Exercise: density of states near the Fermi level, mean nearest-neighbour distance and density of crystals of space group R-3m

Below are 17 crystals of space group R-3m. Their density of states near the Fermi level, mean nearest-neighbour distance and density were computed at the HISS level with the unnamed plane-wave code. Note on the mass column: it comes from the formula alone, not from the calculations.

```
crystal,DOS within 0.2 eV of the Fermi level (states/eV per atom),mean nearest-neighbour distance (Å),mean atomic mass (u),density (g/cm³)
Pd5Pt3,1.246,2.750,140,15.6
TaPd,0.729,2.827,144,14.6
CoPtO2,0.053,1.909,72,11.8
Lu3N2,0.475,2.338,111,11.0
Lu2C,0.198,2.416,121,9.6
Nb2Co3Mo,0.468,2.507,76,9.5
Nb2Fe3Mo,0.871,2.461,75,9.3
InAuSe2,0.238,2.790,117,8.9
Nb2Cr3Mo,0.494,2.595,73,8.5
VPbO2,0.080,2.141,73,8.4
Nb2V3Mo,0.253,2.664,72,7.9
NiAgO2,0.269,1.984,50,7.2
InSb,0.528,3.022,118,7.1
VSnO2,0.097,2.100,50,6.2
Y3N2,0.491,2.389,59,5.3
Ti5Al2C3,0.213,2.237,33,4.3
Sc3N2,0.484,2.203,33,3.8
```

Next we compare the mean atomic mass with the mean nearest-neighbour distance. Crystals with a higher mean atomic mass mostly have a larger mean nearest-neighbour distance as well. An exception to the trend: Lu3N2 has a higher mean atomic mass than Nb2V3Mo (111 u against 72 u), but a smaller mean nearest-neighbour distance (2.338 Å against 2.664 Å). Likewise, CoPtO2 does not follow the tendency when set beside Ti5Al2C3. Its mean atomic mass of 72 u is higher than the 33 u of Ti5Al2C3. Its mean nearest-neighbour distance of 1.909 Å is nevertheless smaller than the 2.237 Å of Ti5Al2C3. For InSb the mean nearest-neighbour distance is 3.022 Å, the largest value in the table. For CoPtO2 it is 1.909 Å, the smallest value.